# Films with (0001) faces that contain oxygen: minimum direct gap, surface energy, ionisation energy and electron affinity

Each of the 8 films with (0001) faces that contain oxygen in the table has its minimum direct gap, surface energy, ionisation energy and electron affinity listed, as calculated with LDA in VASP.

| crystal | crystal structure | film | minimum direct gap (eV) | surface energy (J/m²) | ionisation energy (eV) | electron affinity (eV) |
|---|---|---|---|---|---|---|
| GeO2(0001) | P3_121 | 9.4 Å | 3.0 | 1.15 | 8.394 | 5.442 |
| CdSnO3(0001) | R-3 | 14.8 Å | 1.6 | 0.75 | 6.689 | 5.130 |
| Al2O3(0001) | R-3c | 8.6 Å | 4.8 | 2.08 | 6.725 | 1.959 |
| ScInO3(0001) | R-3 | 14.2 Å | 3.0 | 1.45 | 6.505 | 3.509 |
| GaInO3(0001) | R-3 | 14.0 Å | 1.8 | 1.40 | 6.407 | 4.577 |
| MgSnO3(0001) | R-3 | 18.6 Å | 3.1 | 1.17 | 6.303 | 3.292 |
| La2O3(0001) | P-3m1 | 5.9 Å | 4.0 | 0.92 | 5.824 | 1.944 |
| LiNbO3(0001) | R-3 | 13.9 Å | 4.0 | 0.38 | 6.967 | 3.012 |

GeO2(0001) tops the table in electron affinity with 5.442 eV, while La2O3(0001) comes last with 1.944 eV. There is a tendency for the minimum direct gap to be smaller in crystals whose electron affinity is larger. Compare GeO2(0001) with GaInO3(0001). With 5.442 eV, GeO2(0001) has a larger electron affinity than GaInO3(0001) (4.577 eV), and still its minimum direct gap of 3.0 eV is larger than that of GaInO3(0001), which is 1.8 eV.